### Crystals that contain rhodium: calculated elastic constant C44 and bulk modulus

This memo reports the elastic constant C44 and bulk modulus of 9 crystals that contain rhodium. All values were calculated with PET-OMAD-S using UPET.

```json
[
  {"crystal": "Li4HgRh2Si (R3m)", "C44 (GPa)": 18.52, "bulk modulus (GPa)": 88.6},
  {"crystal": "In2Rh (antifluorite)", "C44 (GPa)": 26.34, "bulk modulus (GPa)": 100.7},
  {"crystal": "LiZn2Rh (Heusler)", "C44 (GPa)": 75.67, "bulk modulus (GPa)": 112.5},
  {"crystal": "LiGa2Rh (Heusler)", "C44 (GPa)": 83.25, "bulk modulus (GPa)": 115.1},
  {"crystal": "CuRh2N2Cl2 (R3m)", "C44 (GPa)": 20.54, "bulk modulus (GPa)": 120.5},
  {"crystal": "AlRh (CsCl type)", "C44 (GPa)": 112.68, "bulk modulus (GPa)": 190.3},
  {"crystal": "Ga2RhRu (Heusler)", "C44 (GPa)": 97.38, "bulk modulus (GPa)": 202.4},
  {"crystal": "PtRhMo6 (Pm-3)", "C44 (GPa)": 66.59, "bulk modulus (GPa)": 264.6},
  {"crystal": "VRh8 (I4/mmm)", "C44 (GPa)": 201.72, "bulk modulus (GPa)": 272.8}
]
```

Of the crystals in the table, VRh8 has the highest bulk modulus, at 272.8 GPa, and Li4HgRh2Si has the lowest, at 88.6 GPa. As a rule, though not without exceptions, the crystals with the higher bulk modulus are also those with the higher elastic constant C44.

This does not hold for CuRh2N2Cl2 and LiZn2Rh. The bulk modulus is 120.5 GPa for CuRh2N2Cl2 and 112.5 GPa for LiZn2Rh, whereas the elastic constant C44 is 20.54 GPa for CuRh2N2Cl2 and 75.67 GPa for LiZn2Rh, so that the elastic constant C44 of CuRh2N2Cl2 is lower. The results for PtRhMo6 and LiGa2Rh do not follow the tendency either. PtRhMo6 shows the higher bulk modulus of the two (264.6 GPa compared with 115.1 GPa), whereas its elastic constant C44, at 66.59 GPa, is lower than the value of 83.25 GPa obtained for LiGa2Rh. For the 3 crystals in the table that contain lithium, the mean bulk modulus amounts to 105.4 GPa. The remaining crystals average 191.9 GPa.